### Films with (010) faces and their minimum direct gap and electron affinity

The table below lists minimum direct gap and electron affinity for 19 films with (010) faces. All values were calculated with LDA in CP2K 2026.2. Before these calculations, the structures were relaxed with PBEsol.

| crystal | crystal structure | film | minimum direct gap (eV) | electron affinity (eV) |
|---|---|---|---|---|
| Sc3AlN4(010) | C2/m | 4.6 Å | 0.3 | 3.596 |
| Al2In2AsN3(010) | Cm | 5.3 Å | 0.6 | 4.766 |
| GaInN2(010) | Cm | 5.0 Å | 0.6 | 5.093 |
| ScIn2Cu3O6(010) | C2/m | 14.8 Å | 0.6 | 4.126 |
| Y2Sc2InN5(010) | Immm | 7.0 Å | 0.7 | 3.449 |
| Ga2InAsP2(010) | Imm2 | 18.0 Å | 0.8 | 4.594 |
| GaCuSeS(010) | Cc | 15.4 Å | 0.8 | 4.433 |
| Cu2BrCl(010) | Pmc2_1 | 13.2 Å | 1.0 | 4.395 |
| Cd3HgTe4(010) | Cm | 9.2 Å | 1.4 | 4.014 |
| Ga3AlN4(010) | Cm | 4.7 Å | 1.4 | 4.414 |
| CsInTe3(010) | P2_1/c | 6.6 Å | 1.6 | 3.105 |
| Al4Sb3As(010) | Cm | 4.3 Å | 1.7 | 3.903 |
| CsI3(010) | Pnma | 6.8 Å | 1.9 | 4.150 |
| TiO2(010) | P2_1/c | 9.7 Å | 2.0 | 2.468 |
| AlBN2(010) | Pmc2_1 | 10.0 Å | 2.2 | 3.366 |
| Ti2N2O(010) | Cmc2_1 | 6.0 Å | 2.2 | 2.892 |
| Zn4SeS3(010) | Cm | 7.7 Å | 2.5 | 3.634 |
| MgSiN2(010) | Pna2_1 | 16.2 Å | 3.3 | 2.846 |
| K3Na2Cl5(010) | Immm | 12.1 Å | 4.8 | 1.745 |

GaInN2(010) comes out with the largest electron affinity, 5.093 eV. At the other end is K3Na2Cl5(010), with 1.745 eV. Crystals with a larger electron affinity mostly have a smaller minimum direct gap. It is a tendency, not a strict rule. Ga3AlN4(010) is one case that doesn't fit. Its electron affinity of 4.414 eV is larger than the 3.596 eV of Sc3AlN4(010). Its minimum direct gap of 1.4 eV is larger than the 0.3 eV of Sc3AlN4(010). Another exception is CsI3(010) compared with Y2Sc2InN5(010). CsI3(010) has the larger electron affinity, at 4.150 eV against 3.449 eV. Its minimum direct gap is nonetheless larger, at 1.9 eV against 0.7 eV for Y2Sc2InN5(010). 4 crystals in the table contain gallium. Their mean electron affinity is 4.633 eV, against 3.497 eV for the others.